Here we look at 11 crystals that contain zinc. Their minimum direct gaps were calculated with HSE06, using the unnamed code, and are collected in the table. The structures were not relaxed with the same method: that step was done earlier with r2SCAN. Keep in mind that the mean atomic mass needs no calculation of this kind, since the formula alone fixes it.

```
crystal   structure  mean atomic mass (u)  minimum direct gap (eV)
ZnSnP2        I-42d                    62                      1.7
ZnS             R3m                    49                      3.4
ZnTe       wurtzite                    96                      2.3
Zn3HgS4        P3m1                    66                      1.9
ZnSnN2        I-42d                    53                      1.2
ZnSnAs2       I-42d                    83                      0.7
ScZnGaO4        R3m                    35                      4.2
Zn3BeTe4      P-43m                    89                      2.7
MgZn2O3        P3m1                    34                      3.0
ZnS          P6_3mc                    49                      3.4
ZnSnSb2       I-42d                   107                      0.5
```

- Crystals with a higher mean atomic mass mostly have a smaller minimum direct gap.
- Not every pair follows this. Although Zn3BeTe4 has a higher mean atomic mass than ZnSnN2 (89 u against 53 u), its minimum direct gap is larger (2.7 eV against 1.2 eV).
- Of the crystals in the table, ScZnGaO4 has the largest minimum direct gap, 4.2 eV, and ZnSnSb2 the smallest, 0.5 eV.
- Consider ZnSnN2 1.2 eV, ZnSnP2 1.7 eV, ZnSnAs2 0.7 eV, ZnSnSb2 0.5 eV. A single element moves down its group, yet the minimum direct gap shows no steady trend.
- Averaged over the 4 crystals that contain tin, the minimum direct gap is 1.0 eV, against 3.0 eV for the remaining crystals.